The surface energy and mean nearest-neighbour distance shown here for 7 films that contain nitrogen were not measured but calculated, with PET-OMAD-S as implemented in UPET 0.3.1.

| crystal | crystal structure | film | surface energy (J/m²) | mean nearest-neighbour distance (Å) |
|---|---|---|---|---|
| HfNF(110) | half-Heusler | 9.1 Å | 1.131 | 2.1355 |
| InAlN2(010) | Pna2_1 | 10.0 Å | 1.834 | 1.9193 |
| Nb2CN(001) | Pmmn | 18.8 Å | 2.008 | 2.1558 |
| GaAl3N4(010) | Cm | 4.7 Å | 2.287 | 1.8342 |
| Al2GaInN4(100) | I-4 | 6.8 Å | 2.533 | 1.8547 |
| ScGa2InN4(11-20) | P3m1 | 8.4 Å | 1.381 | 1.9624 |
| Hf2NbN3(001) | Cmcm | 6.7 Å | 1.291 | 2.1728 |

The mean nearest-neighbour distance and the surface energy tended to move in opposite directions: where the mean nearest-neighbour distance was larger, the surface energy was usually lower. A comparison of Nb2CN(001) and ScGa2InN4(11-20) gave a contrary result: Nb2CN(001) had a larger mean nearest-neighbour distance (2.1558 Å, against 1.9624 Å for ScGa2InN4(11-20)), but its surface energy was higher (2.008 J/m², against 1.381 J/m²). Among these crystals, HfNF(110) had the lowest surface energy (1.131 J/m²) and Al2GaInN4(100) the highest (2.533 J/m²). For the rest of the table the mean surface energy was 1.453 J/m², whereas for the 3 crystals that contain aluminium it was 2.218 J/m².